Calculated mean nearest-neighbour distance and electron affinity are given for 14 sheets that contain selenium. The calculations were done with PBEsol in CP2K 2026.2.

| crystal | mean nearest-neighbour distance (Å) | electron affinity (eV) |
|---|---|---|
| Sn3Se2S4 | 2.636 | 5.580 |
| Hf2TiSe3S3 | 2.517 | 5.527 |
| Sn2Se3S | 2.692 | 5.508 |
| Hf4Se3S5 | 2.553 | 5.323 |
| ZrHfSe2S2 | 2.577 | 5.303 |
| ZrHfSe4 | 2.665 | 5.268 |
| ScSbTeSe2 | 2.809 | 5.227 |
| ZrHf4Se10 | 2.660 | 5.190 |
| Hf2Se3S | 2.606 | 5.112 |
| HgSbSeS2 | 2.448 | 5.034 |
| Sc2Te2Se | 2.818 | 4.662 |
| PtSnSe4 | 2.560 | 4.622 |
| Pt3Te2Se2S2 | 2.475 | 4.272 |
| GeSe | 2.533 | 3.808 |

The electron affinity and the mean nearest-neighbour distance are not related in any clear way here. The crystals that contain hafnium number 6. A mean electron affinity of 5.287 eV is found for them, against 4.839 eV for the rest. At the top of the range in electron affinity stands Sn3Se2S4, with 5.580 eV. At the bottom stands GeSe, with 3.808 eV.